The table lists the maximum zone-centre phonon frequency without LO shift, band gap and volume per atom of 8 crystals that contain mercury, calculated with PBE+D4 in CP2K 2026.2.

| crystal | max. phonon at Γ, no LO shift (cm⁻¹) | band gap (eV) | volume per atom (Å³) |
|---|---|---|---|
| HgAs2O6 (P-31m) | 691.1 | 0.563 | 11.873 |
| CuHgBr2 (P-4m2) | 154.2 | 0.000 | 25.770 |
| Zn3HgSe2S2 (P3m1) | 325.0 | 0.725 | 22.798 |
| Hg2PBr (R3m) | 287.8 | 0.000 | 30.063 |
| HgZnTe2 (P-4m2) | 143.0 | 0.223 | 31.935 |
| ZnHgS2 (P-4m2) | 298.6 | 0.516 | 22.619 |
| CdHgTeS (Pmm2) | 242.9 | 0.000 | 30.299 |
| BaHg (CsCl type) | 73.4 | 0.000 | 35.599 |

Of all entries, HgAs2O6 has the highest maximum zone-centre phonon frequency without LO shift (691.1 cm⁻¹). The lowest belongs to BaHg (73.4 cm⁻¹). Crystals with a larger volume per atom mostly have a lower maximum zone-centre phonon frequency without LO shift. Zn3HgSe2S2 departs from the tendency relative to ZnHgS2: a larger volume per atom (22.798 Å³ against 22.619 Å³) with a higher maximum zone-centre phonon frequency without LO shift (325.0 cm⁻¹ against 298.6 cm⁻¹). Band gaps from PBE+D4 are usually underestimated relative to measurement.